### Density, formation energy and mean nearest-neighbour distance in crystals of space group Immm

The table below lists the density, formation energy and mean nearest-neighbour distance of 18 crystals of space group Immm, all of which I calculated with LDA in VASP.

<table>
<tr><th>crystal</th><th>density (g/cm³)</th><th>formation energy (eV/atom)</th><th>mean nearest-neighbour distance (Å)</th></tr>
<tr><td>ZrHf4N5</td><td>12.96</td><td>−2.21</td><td>2.2255</td></tr>
<tr><td>HfSi3O8</td><td>6.10</td><td>−3.20</td><td>1.7980</td></tr>
<tr><td>TaNb2CN2</td><td>10.69</td><td>−1.16</td><td>2.1711</td></tr>
<tr><td>Mg4ZnO5</td><td>4.43</td><td>−2.83</td><td>2.0789</td></tr>
<tr><td>Ga4Te3S3</td><td>5.99</td><td>−0.23</td><td>2.6034</td></tr>
<tr><td>Zr2HfSe6</td><td>7.00</td><td>−1.04</td><td>2.7316</td></tr>
<tr><td>CoPt2Si6</td><td>7.85</td><td>−0.56</td><td>2.3365</td></tr>
<tr><td>Sc3CoC4</td><td>4.75</td><td>−0.57</td><td>1.8471</td></tr>
<tr><td>CoNi2O3</td><td>7.47</td><td>−0.77</td><td>2.0145</td></tr>
<tr><td>TaNb2C3</td><td>10.27</td><td>−0.65</td><td>2.2077</td></tr>
<tr><td>Nb2PtSi2</td><td>9.69</td><td>−0.77</td><td>2.4661</td></tr>
<tr><td>Co3Cu2</td><td>9.74</td><td>0.15</td><td>2.4124</td></tr>
<tr><td>WMo3</td><td>12.85</td><td>−0.01</td><td>2.7044</td></tr>
<tr><td>CsNa4</td><td>1.70</td><td>0.04</td><td>3.6023</td></tr>
<tr><td>NiCu2</td><td>9.71</td><td>0.01</td><td>2.4533</td></tr>
<tr><td>Si3GeO8</td><td>4.88</td><td>−2.88</td><td>1.7727</td></tr>
<tr><td>CoPd2Si6</td><td>5.66</td><td>−0.42</td><td>2.3334</td></tr>
<tr><td>Zr2GeO6</td><td>6.41</td><td>−2.99</td><td>2.0976</td></tr>
</table>

Of the crystals listed, ZrHf4N5 has the highest density, 12.96 g/cm³, and CsNa4 the lowest, 1.70 g/cm³. The density does not follow the mean nearest-neighbour distance in any clear way here. The 3 crystals that contain niobium have a mean density of 10.22 g/cm³. The others average 7.17 g/cm³. I expect LDA to give slightly too small volumes and, as a result, slightly too high densities.